Density of states near the Fermi level and work function of films with (11-20) faces that contain carbon

The table below gives density of states near the Fermi level and work function for 9 films with (11-20) faces that contain carbon, all calculated with PBE using GPAW 26.7.0. Structure relaxation was done earlier with PBEsol, and I kept those structures here.

\begin{tabular}{lrrrr}
\hline
crystal & crystal structure & film & DOS within 0.2 eV of the Fermi level (states/eV per atom) & work function (eV) \\
\hline
Ti2C(11-20) & R-3m & 6.1 Å & 1.23 & 3.101 \\
TaNbC(11-20) & – & 9 Å, Ta at the surface & 0.59 & 3.516 \\
VC(11-20) & WC type & 9.8 Å & 0.70 & 3.832 \\
V2CO(11-20) & R-3m & 5.9 Å & 0.69 & 3.859 \\
TaNbCN(11-20) & R3m & 7.8 Å & 0.40 & 3.887 \\
TaWC(11-20) & P3m1 & 6.1 Å & 0.72 & 3.983 \\
AlInCO(11-20) & P3m1 & 5.1 Å & 0.33 & 4.202 \\
NbGaC2(11-20) & P-3m1 & 7.0 Å & 0.25 & 4.303 \\
Si3C(11-20) & R3m & 8.5 Å & 0.28 & 4.673 \\
\hline
\end{tabular}

The highest density of states near the Fermi level in the table belongs to Ti2C(11-20) (1.23 states/eV per atom), the lowest to NbGaC2(11-20) (0.25 states/eV per atom). As a rule, the larger the work function, the lower the density of states near the Fermi level, although the trend is not strict. TaWC(11-20) does not fit the trend. Compared with TaNbC(11-20), its work function is larger (3.983 eV against 3.516 eV), while its density of states near the Fermi level is higher (0.72 states/eV per atom against 0.59 states/eV per atom).